The effective hole mass and band gap given here for 7 crystals of space group I-4m2 that contain nitrogen were obtained by calculation, using r2SCAN as implemented in GPAW.

| crystal | hole mass (mₑ) | band gap (eV) |
|---|---|---|
| LuSc2AlN4 | 0.3 | 0.650 |
| AlGa2P2N | 0.3 | 1.055 |
| AlB2PN2 | 0.4 | 1.420 |
| TiBN2Cl | 0.8 | 1.550 |
| ZrBN2Cl | 1.1 | 2.977 |
| HfBN2Cl | 1.0 | 3.322 |
| AlB2N3 | 0.8 | 3.875 |

There is a tendency, with some exceptions, for the band gap to be larger in crystals where the effective hole mass is larger. Compare ZrBN2Cl with AlB2N3. Although ZrBN2Cl has the larger effective hole mass (1.1 mₑ, against 0.8 mₑ for AlB2N3), its band gap of 2.977 eV is smaller than the 3.875 eV of AlB2N3. The band gap ranges from 0.650 eV for LuSc2AlN4 to 3.875 eV for AlB2N3.